Computed distance to the site's neighbours and change in volume per atom of point defects in crystals that contain nitrogen

Let's start with the table. It holds the distance to the site's neighbours and change in volume per atom of 8 point defects in crystals that contain nitrogen, all computed with optPBE-vdW in VASP 6.6.1.

```
crystal    crystal structure                      defect  mean distance to neighbours (Å)  change in volume (%)
Ta4Nb4CN3               P3m1  Sb-doped, cell of 48 atoms                             2.72                   1.2
Ti2GaN              P6_3/mmc                       25% C                             2.11                   1.4
Ta4N5                   I4/m   C-doped, cell of 36 atoms                             2.08                   0.6
Si3N4                   P31c  Mg-doped, cell of 28 atoms                             1.98                   3.2
HfN                rock salt  Au-doped, cell of 54 atoms                             2.46                   0.9
BN               zinc blende  Pb-doped, cell of 54 atoms                             2.01                   6.8
Al6C3N2                 R-3m  Ga-doped, cell of 44 atoms                             1.95                   0.3
MoN                 P6_3/mmc   F-doped, cell of 32 atoms                             2.39                   2.0
```

The distance to the site's neighbours spans from 1.95 Å for Ga-doped Al6C3N2 up to 2.72 Å for Sb-doped Ta4Nb4CN3. Sorting by distance to the site's neighbours tells you little about the change in volume per atom. The two don't follow each other in any obvious way in this set. Take Mg-doped Si3N4 and Pb-doped BN, with distance to the site's neighbours values of 1.98 Å and 2.01 Å. Those are nearly the same, but the change in volume per atom comes out as 3.2 % for Mg-doped Si3N4 and 6.8 % for Pb-doped BN.